Values of volume per atom and maximum zone-centre phonon frequency without LO shift across crystals that contain titanium

For 11 crystals that contain titanium, the volume per atom and maximum zone-centre phonon frequency without LO shift were calculated with SevenNet-l3i5 using SevenNet 0.13.0 and are given below. Unlike the other columns, the mean atomic mass comes directly from the formula, not from the calculations.

```
crystal	volume per atom (Å³)	mean atomic mass (u)	max. phonon at Γ, no LO shift (cm⁻¹)
TiGe2S2O4 (P1)	18.68	35.7	837.57
Ti6InSn (Pm-3)	18.02	65.1	219.44
TiAl2Mo (Amm2)	15.69	49.4	357.86
Hf2Ti2CN (Cmmm)	14.42	79.8	522.71
TiCu (P4/nmm)	14.38	55.7	287.99
Sr3HfTiO7 (I4mm)	14.19	50.1	666.33
RbLaTi2O6 (P4/mmm)	12.46	41.6	689.54
Sr2TiGeO6 (Fm-3m)	11.82	39.2	776.52
Hf2TiCN2 (Imm2)	11.35	74.1	601.11
Lu2TiCoO6 (Fm-3m)	10.95	55.3	766.16
MgTiN2 (P6_3/mmc)	10.11	25.0	745.63
```

Among these crystals, the maximum zone-centre phonon frequency without LO shift of TiGe2S2O4 is highest, at 837.57 cm⁻¹. That of Ti6InSn is lowest, at 219.44 cm⁻¹. Crystals with a higher mean atomic mass tend to have a lower maximum zone-centre phonon frequency without LO shift. Compared with Ti6InSn, Hf2Ti2CN has a higher mean atomic mass, 79.8 u against 65.1 u, and nevertheless a higher maximum zone-centre phonon frequency without LO shift, 522.71 cm⁻¹ against 219.44 cm⁻¹. A further exception is Sr2TiGeO6: its mean atomic mass is higher than that of MgTiN2 (39.2 u against 25.0 u), yet its maximum zone-centre phonon frequency without LO shift is higher (776.52 cm⁻¹ against 745.63 cm⁻¹). The mean maximum zone-centre phonon frequency without LO shift is 747.22 cm⁻¹ among the 5 crystals that contain oxygen and 455.79 cm⁻¹ among the others. A nearly equal mean atomic mass does not imply a similar maximum zone-centre phonon frequency without LO shift: TiAl2Mo and Sr3HfTiO7 show 49.4 u and 50.1 u, but 357.86 cm⁻¹ and 666.33 cm⁻¹.